Table of mean nearest-neighbour distance, work function and net spin moment per atom for films with (11-20) faces that contain tellurium

This table gives the mean nearest-neighbour distance, work function and net spin moment per atom of 6 films with (11-20) faces that contain tellurium. The values are results of calculations with PBEsol in Quantum ESPRESSO.

| crystal | crystal structure | film | mean nearest-neighbour distance (Å) | work function (eV) | net moment per atom (μB) |
|---|---|---|---|---|---|
| CrPtTe2(11-20) | P-3m1 | 4.2 Å | 2.65 | 4.5 | 0.6 |
| MnTe(11-20) | wurtzite | 6.6 Å | 2.66 | 4.7 | 2.5 |
| MnNiTe2(11-20) | R-3m | 7.6 Å | 2.58 | 4.6 | 0.9 |
| FeTe(11-20) | NiAs type | 4.0 Å | 2.57 | 4.9 | 1.6 |
| CrTe(11-20) | NiAs type | 6.0 Å | 2.70 | 4.3 | 1.9 |
| Cr2SbTe(11-20) | P-6m2 | 8.0 Å | 2.67 | 4.5 | 1.6 |

An inverse trend is visible. Crystals with a larger mean nearest-neighbour distance mostly show a smaller work function. MnTe(11-20) is an exception. Its mean nearest-neighbour distance is larger than that of CrPtTe2(11-20) (2.66 Å against 2.65 Å). Yet its work function, 4.7 eV, is larger than that of CrPtTe2(11-20), 4.5 eV. The work function reaches its maximum for FeTe(11-20) and its minimum for CrTe(11-20). The two values are 4.9 eV and 4.3 eV.